The table below lists the calculated maximum gap near the Fermi level and maximum atomic spin moment of 6 point defects in crystals that contain germanium, obtained with LDA in VASP 6.6.1. The crystal structures had been relaxed beforehand with PBEsol.

```
crystal    crystal structure                                      defect  max. gap near the Fermi level (eV)  max. spin moment of an atom (μB)
MgZnGe2O6                 R3                   B-doped, cell of 40 atoms                                 2.7                               0.2
SiGeO4                  P2_1                   P-doped, cell of 24 atoms                                 1.6                               0.4
GeSn3O8                 Immm  Sn vacancy (site 1 of 2), cell of 23 atoms                                 1.1                               0.5
GeC                        –         Ge vacancy, sheet, cell of 31 atoms                                 1.0                               0.5
GeO2                P4_2/mnm                   N-doped, cell of 24 atoms                                 0.9                               0.5
Ge3N4                 P6_3/m            N interstitial, cell of 29 atoms                                 0.7                               0.5
```

The largest maximum gap near the Fermi level in the table belongs to B-doped MgZnGe2O6 (2.7 eV), and the smallest to the N interstitial in Ge3N4 (0.7 eV). Looking down the table, the crystals with a larger maximum gap near the Fermi level mostly show a smaller maximum atomic spin moment.